Computed volume per atom and net spin moment per atom, crystals that contain tungsten

Here we list 16 crystals that contain tungsten together with their volume per atom and net spin moment per atom. The values are results of PBEsol calculations that we run in VASP.

| crystal | volume per atom (Å³) | net moment per atom (μB) |
|---|---|---|
| Ba2CuWO6 (I4/m) | 13.240 | 0.086 |
| HfFe2W (P4/mmm) | 14.004 | 0.466 |
| V3WO8 (Cmmm) | 10.120 | 0.374 |
| MnW2Si (Heusler) | 13.619 | 0.383 |
| V2Ni9W (R3m) | 11.077 | 0.055 |
| Co5IrWMo (Amm2) | 11.736 | 0.182 |
| Co2W (cubic Laves) | 11.599 | 0.108 |
| Co5W (Pmmm) | 11.139 | 0.925 |
| NbCrWN3 (Imm2) | 9.732 | 0.458 |
| CrRu2WN4 (P3m1) | 9.633 | 0.218 |
| CrW2O9 (P4/mmm) | 13.159 | 0.022 |
| FeW3 (R-3m) | 14.711 | 0.548 |
| Co6WMo (P-6m2) | 11.094 | 0.202 |
| Hf2TiWO8 (Pmmm) | 11.638 | 0.066 |
| CrW2As2C (Amm2) | 13.398 | 0.106 |
| MnW (Cmmm) | 13.440 | 0.620 |

We find no clear link between net spin moment per atom and volume per atom in these data. With 0.466 μB and 0.458 μB, HfFe2W and NbCrWN3 hardly differ in net spin moment per atom. Their volumes per atom, 14.004 Å³ and 9.732 Å³, differ clearly.